### Calculated gap between filled and empty levels and maximum atomic spin moment of point defects in crystals that contain oxygen

This entry collects calculated values of the gap between filled and empty levels and maximum atomic spin moment for 12 point defects in crystals that contain oxygen. All calculations were carried out in the unnamed code at the B3LYP level. The structural parameters on which these values rest were obtained in an earlier relaxation with r2SCAN.

| crystal | crystal structure | defect | gap between filled and empty levels (eV) | max. spin moment of an atom (μB) |
|---|---|---|---|---|
| CaCdSi2O6 | C2/c | Cd vacancy, cell of 39 atoms | 0.805 | 0.322 |
| GaCuO2 | R-3m | Ga vacancy, cell of 27 atoms | 0.000 | 0.435 |
| MgZn2O3 | P6_3mc | Mg vacancy, cell of 47 atoms | 0.857 | 0.486 |
| Ca2Nb2O7 | Fd-3m | Mo-doped, cell of 44 atoms | 1.924 | 0.589 |
| La2Ti2O7 | Fd-3m | Li interstitial, cell of 45 atoms | 1.156 | 0.592 |
| TiO2 | Pbcn | N-doped, cell of 24 atoms | 2.785 | 0.628 |
| Mg3ZnO4 | Pm-3m | Cu-doped, cell of 32 atoms | 3.005 | 0.731 |
| Sc2AlGaO6 | Cm | 12.5% Mg | 1.850 | 0.744 |
| KNaLi6Pb2O8 | P1 | Pb vacancy (site 1 of 2), cell of 35 atoms | 2.096 | 0.771 |
| LiTaO3 | R3c | Nb-doped, cell of 40 atoms | 1.538 | 0.884 |
| Sr2FeO3 | Immm | Fe vacancy, cell of 29 atoms | 2.274 | 3.424 |
| MnCO3 | R-3c | O interstitial, cell of 41 atoms | 4.649 | 4.261 |

- A tendency can be seen for the maximum atomic spin moment to be larger in those crystals whose gap between filled and empty levels is larger.
- One departure from this pattern concerns N-doped TiO2 and Nb-doped LiTaO3. The gap between filled and empty levels of N-doped TiO2 is larger (2.785 eV against 1.538 eV), while its maximum atomic spin moment is smaller (0.628 μB against 0.884 μB).
- Another case of this kind concerns Cu-doped Mg3ZnO4 and the Pb vacancy in KNaLi6Pb2O8. The gap between filled and empty levels of Cu-doped Mg3ZnO4 is larger, at 3.005 eV as opposed to 2.096 eV, while its maximum atomic spin moment is smaller, with 0.731 μB for Cu-doped Mg3ZnO4 and 0.771 μB for the Pb vacancy in KNaLi6Pb2O8.
- Of all entries, the maximum atomic spin moment is largest for the O interstitial in MnCO3 and smallest for the Cd vacancy in CaCdSi2O6, the values being 4.261 μB and 0.322 μB respectively.